Here are 12 crystals of space group Pmc2_1 with their bulk modulus and Young's modulus. The values were calculated with SevenNet-0, using SevenNet. The mean atomic mass column did not need any calculation, since it comes straight from the chemical formula.

```
crystal     bulk modulus (GPa)  Young's modulus (GPa)  mean atomic mass (u)
PdPtSiGe                   131                  38.70                   101
YHfCoNi                    111                  58.24                    96
Ni3PtGe4                   133                  85.91                    83
Ni2SiGe                    148                  98.53                    55
Ni4Si3Ge                   156                 102.34                    49
Al2CoCu                    129                 103.32                    44
VNiRu2Si2                  195                 120.97                    61
ZrWSi2                     183                 132.53                    83
HfWSi2                     190                 136.62                   105
TiWSi2                     197                 143.32                    72
HfNbCo2Si2                 202                 151.46                    74
ZrHfSi2                    144                 156.50                    81
```

On the whole, the bulk modulus goes up with the Young's modulus: where the Young's modulus is higher, the bulk modulus is mostly higher too. An example that does not fit is ZrHfSi2, whose Young's modulus of 156.50 GPa is higher than the 120.97 GPa of VNiRu2Si2, while its bulk modulus, at 144 GPa, is lower than the 195 GPa of VNiRu2Si2. HfNbCo2Si2 has the highest bulk modulus in the table, at 202 GPa. The lowest bulk modulus belongs to YHfCoNi, at 111 GPa.